**Table of net spin moment per atom, degree of spin polarisation near the Fermi level and density of states near the Fermi level for crystals that contain niobium**

Listed here are net spin moment per atom, degree of spin polarisation near the Fermi level and density of states near the Fermi level for 6 crystals that contain niobium. They were obtained from calculations with SIESTA 5.4.2 at the RPBE level. Geometry relaxation had been carried out with PBEsol and was not repeated here. The mean atomic mass requires no calculation beyond the formula of each crystal.

| crystal | net moment per atom (μB) | degree of spin polarisation (%) | mean atomic mass (u) | DOS within 0.2 eV of the Fermi level (states/eV per atom) |
|---|---|---|---|---|
| Nb2FeRu (P4/mmm) | 0.37 | 31.51 | 85.7 | 0.805 |
| TiNbO4 (P-4m2) | 0.16 | 90.16 | 34.1 | 0.683 |
| TiNbO4 (I-4m2) | 0.10 | 65.65 | 34.1 | 0.552 |
| NbVO4 (I-4m2) | 0.31 | 89.82 | 34.6 | 0.546 |
| Sr2NbRuO6 (C2/m) | 0.10 | 81.96 | 46.5 | 0.328 |
| Sr2NbRuO6 (I4/m) | 0.10 | 83.91 | 46.5 | 0.320 |

There is a tendency for the net spin moment per atom to be larger in crystals whose density of states near the Fermi level is higher, with some exceptions. TiNbO4 (P-4m2) and NbVO4 do not follow this tendency. TiNbO4 (P-4m2) has the higher density of states near the Fermi level (0.683 states/eV per atom against 0.546 states/eV per atom), but its net spin moment per atom (0.16 μB) is smaller than that of NbVO4 (0.31 μB). The density of states near the Fermi level of TiNbO4 (I-4m2) (0.552 states/eV per atom) is close to that of NbVO4 (0.546 states/eV per atom), while their net spin moments per atom differ markedly: 0.10 μB against 0.31 μB.